## Table of computed density of states near the Fermi level, change in volume per atom and distance to the site's neighbours for point defects in crystals that contain titanium

Below we give the density of states near the Fermi level, change in volume per atom and distance to the site's neighbours for 15 point defects in crystals that contain titanium, as calculated with r2SCAN in VASP.

| crystal | crystal structure | defect | DOS within 0.4 eV of the Fermi level (states/eV per atom) | change in volume (%) | mean distance to neighbours (Å) |
|---|---|---|---|---|---|
| Ti2GeC | P6_3/mmc | 25% Al | 0.38 | 1.05 | 2.9785 |
| Hf2TiCN2 | P3m1 | 25% Zr | 0.29 | 0.88 | 2.3044 |
| ZrHfTiN3 | P3m1 | 25% Sc | 0.33 | -0.55 | 2.2566 |
| Zr3HfTiN5 | R3m | 20% C | 0.31 | 1.66 | 2.2832 |
| ZrTiSi2 | Pmc2_1 | 12.5% Hf | 0.35 | -0.30 | 2.7089 |
| ZrTiAl2Sb2 | F222 | 12.5% As | 0.42 | -1.74 | 3.1181 |
| Ti2SiGe | C2/m | 25% In | 0.59 | 3.22 | 2.8691 |
| TiNbAlC | P-3m1 | 12.5% Hf | 0.33 | 1.17 | 2.2082 |
| Ti2Si3Ge | P2/c | 25% Nb | 0.27 | 0.83 | 2.8688 |
| Ti8Al4CN3 | P-3m1 | 25% Ga | 0.42 | -0.35 | 2.8986 |
| Ti3Al8Mo | Imm2 | 12.5% Ga | 0.51 | -0.49 | 2.8060 |
| Ti | fcc | Mn-doped, cell of 27 atoms | 1.51 | -0.45 | 2.9111 |
| Zr2TiPtSi4 | Pm | 25% Zn | 0.42 | -2.90 | 2.6730 |
| TiAl2NiCu4 | Pmmm | 25% Ge, +1% biaxial strain in the (010) plane | 0.54 | 0.97 | 2.6784 |
| TiTa2Co9 | P4/mmm | 11.1% Ni | 0.86 | 0.22 | 2.5185 |

The change in volume per atom ranges from -2.90 % for Zr2TiPtSi4 with 25% Zn to 3.22 % for Ti2SiGe with 25% In. In this set, the change in volume per atom does not follow the distance to the site's neighbours in any evident way. With almost equal distance to the site's neighbours, 2.8691 Å for Ti2SiGe with 25% In and 2.8986 Å for Ti8Al4CN3 with 25% Ga, the two crystals still differ clearly in change in volume per atom: 3.22 % against -0.35 %.